For 7 sheets that contain sulfur, the band gap, ionisation energy and electron affinity were calculated with PBE+D3 using CP2K, and the results are given in the table. Prior to these calculations, the structures were relaxed with PBE+D3(BJ).

```json
[
  {"crystal": "In2S3", "form": "2 layers", "band gap (eV)": 0.812, "ionisation energy (eV)": 6.8, "electron affinity (eV)": 5.972},
  {"crystal": "SnS2", "form": "single layer", "band gap (eV)": 1.554, "ionisation energy (eV)": 6.9, "electron affinity (eV)": 5.380},
  {"crystal": "SnSeS", "form": "3 layers", "band gap (eV)": 0.798, "ionisation energy (eV)": 6.1, "electron affinity (eV)": 5.331},
  {"crystal": "As2S3", "form": "single layer", "band gap (eV)": 2.051, "ionisation energy (eV)": 5.5, "electron affinity (eV)": 3.484},
  {"crystal": "SiS2", "form": "single layer", "band gap (eV)": 3.264, "ionisation energy (eV)": 6.5, "electron affinity (eV)": 3.245},
  {"crystal": "GaS", "form": "turned 180°, S over Ga", "band gap (eV)": 2.092, "ionisation energy (eV)": 6.0, "electron affinity (eV)": 3.920},
  {"crystal": "GaInS2", "form": "4 layers", "band gap (eV)": 1.216, "ionisation energy (eV)": 5.8, "electron affinity (eV)": 4.588}
]
```

Values of the electron affinity range from 3.245 eV for SiS2 to 5.972 eV for In2S3. An inverse relation between band gap and electron affinity is seen: the crystals with a larger band gap mostly show a smaller electron affinity. An exception to this tendency is provided by In2S3 and SnSeS: In2S3 has the larger band gap of the two (0.812 eV against 0.798 eV), yet its electron affinity (5.972 eV) is larger than that of SnSeS (5.331 eV).